### Calculated mean nearest-neighbour distance and minimum direct gap of crystals that contain selenium

Listed below are 7 crystals that contain selenium. For each, the mean nearest-neighbour distance and minimum direct gap were calculated with r2SCAN, using VASP 6.6.1.

```
crystal	mean nearest-neighbour distance (Å)	minimum direct gap (eV)
GaAgHg2Se3S (Cm)	2.45	0.2
CaSe (CsCl type)	3.15	1.2
Zn6Te4SeS (P3)	2.48	1.3
Mg8TeSe3S4 (P3m1)	2.50	1.9
GeSnSeS3 (P1)	2.28	2.4
Zn2BeSeS2 (Imm2)	2.21	3.2
PbSe2O5 (P2_1/c)	1.80	3.7
```

The minimum direct gap mostly falls as the mean nearest-neighbour distance rises. Crystals with a larger mean nearest-neighbour distance usually show a smaller minimum direct gap. Mg8TeSe3S4 and GaAgHg2Se3S form an exception. The mean nearest-neighbour distance of Mg8TeSe3S4 is 2.50 Å, against 2.45 Å for GaAgHg2Se3S. The minimum direct gap of Mg8TeSe3S4 is 1.9 eV, which is larger than the 0.2 eV of GaAgHg2Se3S. CaSe has the largest mean nearest-neighbour distance, with 3.15 Å. PbSe2O5 has the smallest, with 1.80 Å.